**Lattice parameter a and band gap of crystals with the cubic perovskite structure**

This file holds lattice parameter a and band gap for 15 crystals with the cubic perovskite structure. The values come from r2SCAN calculations run in VASP. Mean atomic mass comes from the chemical formula, not from the calculations.

\begin{tabular}{lrrr}
\hline
crystal & a (Å) & band gap (eV) & mean atomic mass (u) \\
\hline
SrSnSe3 & 5.28 & 0.0 & 88.65 \\
SrGeSe3 & 5.06 & 0.0 & 79.43 \\
KCdI3 & 5.94 & 0.2 & 106.44 \\
GeSiO3 & 3.58 & 2.8 & 29.74 \\
MgHgF3 & 3.99 & 0.0 & 56.38 \\
BaNbO3 & 4.14 & 0.0 & 55.65 \\
RuPbO3 & 3.96 & 0.0 & 71.25 \\
RbNiF3 & 4.06 & 3.1 & 40.23 \\
BaIrO3 & 4.04 & 0.0 & 75.51 \\
TlNiF3 & 4.07 & 2.6 & 64.01 \\
LiCdCl3 & 5.17 & 2.6 & 45.14 \\
MgSnO3 & 3.98 & 1.7 & 38.20 \\
RbSnBr3 & 5.81 & 0.6 & 88.78 \\
BaMoO3 & 4.04 & 0.0 & 56.26 \\
TlPbBr3 & 5.87 & 1.9 & 130.26 \\
\hline
\end{tabular}

Crystals with a higher mean atomic mass mostly have a larger lattice parameter a as well. There are exceptions. The trend does not hold for BaIrO3 and LiCdCl3. Mean atomic mass: 75.51 u for BaIrO3, 45.14 u for LiCdCl3. Lattice parameter a: 4.04 Å for BaIrO3, 5.17 Å for LiCdCl3. So BaIrO3 has the higher mean atomic mass, but its lattice parameter a is smaller.

RuPbO3 and RbNiF3 are another exception. RuPbO3 has the higher mean atomic mass (71.25 u against 40.23 u), but its lattice parameter a is smaller: 3.96 Å against 4.06 Å. Of the crystals listed, 6 contain oxygen. On average their lattice parameter a is 3.96 Å. The other crystals average 5.03 Å.